# Calculated band gap and volume per atom of crystals that contain hydrogen

Using VASP with PBE+rVV10L, the band gap and volume per atom were calculated for 7 crystals that contain hydrogen, and the table below gives the values. The mean atomic mass in the table is not a result of the calculations but follows from the formula.

```
crystal              mean atomic mass (u)  band gap (eV)  volume per atom (Å³)
HgHF (half-Heusler)                    74          0.703                  13.8
SnH (P4_2/mmc)                         60          0.000                  16.5
CdHF (half-Heusler)                    44          2.133                  12.8
ZnHF (half-Heusler)                    28          1.990                  10.1
TiH (P4_2/mmc)                         24          0.000                   9.9
CaHF (half-Heusler)                    20          4.616                  13.5
MgH2O2 (P-3m1)                         12          4.295                   8.1
```

A tendency can be seen for the mean atomic mass to be higher in crystals whose volume per atom is larger. An exception to the tendency is found in CaHF and ZnHF, where the volume per atom is larger for CaHF (13.5 Å³ versus 10.1 Å³) while the mean atomic mass of CaHF is lower (20 u versus 28 u). The volume per atom increases steadily through ZnHF 10.1 Å³, CdHF 12.8 Å³, HgHF 13.8 Å³, where a single element descends its group.